Here we compare 8 crystals of space group R3m by their band gap, maximum zone-centre phonon frequency without LO shift and minimum optical phonon frequency. The values are not measured but calculated, with GFN1-xTB in tblite 0.8.0.

<table>
<tr><th>crystal</th><th>band gap (eV)</th><th>max. phonon at Γ, no LO shift (cm⁻¹)</th><th>min. optical phonon at Γ (cm⁻¹)</th></tr>
<tr><td>BN</td><td>4.0</td><td>1254.85</td><td>635.29</td></tr>
<tr><td>B5P2N3</td><td>1.2</td><td>1074.95</td><td>166.35</td></tr>
<tr><td>GaB4N5</td><td>0.8</td><td>1137.17</td><td>135.12</td></tr>
<tr><td>GeSnC8</td><td>0.0</td><td>1195.91</td><td>79.51</td></tr>
<tr><td>Si3Ge</td><td>0.3</td><td>442.72</td><td>79.37</td></tr>
<tr><td>GeSnC12</td><td>0.0</td><td>1235.30</td><td>74.46</td></tr>
<tr><td>Si5SnC4</td><td>0.0</td><td>804.47</td><td>72.60</td></tr>
<tr><td>Si2Ge7Sn</td><td>0.0</td><td>314.81</td><td>30.12</td></tr>
</table>

If we separate the 3 crystals that contain boron from the rest, we find a mean band gap of 2.0 eV for them and of 0.1 eV for the others. Crystals with a larger band gap mostly have a higher minimum optical phonon frequency as well. The tendency has exceptions. One is Si3Ge, which has a larger band gap than GeSnC8 (0.3 eV against 0.0 eV) but a minimum optical phonon frequency of 79.37 cm⁻¹, lower than the 79.51 cm⁻¹ of GeSnC8.